The density of states near the Fermi level and work function in this table came from PBEsol calculations run in GPAW, one for each of the 7 films with (001) faces.

| crystal | crystal structure | film | DOS within 0.2 eV of the Fermi level (states/eV per atom) | work function (eV) |
|---|---|---|---|---|
| CaAg(001) | Cmcm | 4.6 Å | 0.40 | 3.169 |
| Al4InCo(001) | – | 13 Å, In at the surface | 0.56 | 4.050 |
| SnBi(001) | – | 10 Å, Sn at the surface | 0.55 | 4.074 |
| Ta2VC3(001) | Immm | 13.8 Å | 0.59 | 4.125 |
| TiSi(001) | – | 10 Å, Si at the surface | 0.84 | 4.136 |
| Al9Rh2(001) | – | 9 Å, Al at the surface | 0.39 | 4.434 |
| Ni3RuSi4(001) | – | 9 Å, Ru at the surface | 0.45 | 4.529 |

Of all the crystals, TiSi(001) had the highest density of states near the Fermi level, 0.84 states/eV per atom, and Al9Rh2(001) had the lowest density of states near the Fermi level, 0.39 states/eV per atom. Put side by side, work function and density of states near the Fermi level showed no clear relation for these crystals. Ta2VC3(001) had a work function of 4.125 eV and TiSi(001) one of 4.136 eV, nearly equal, yet the density of states near the Fermi level of Ta2VC3(001) was 0.59 states/eV per atom and that of TiSi(001) was 0.84 states/eV per atom.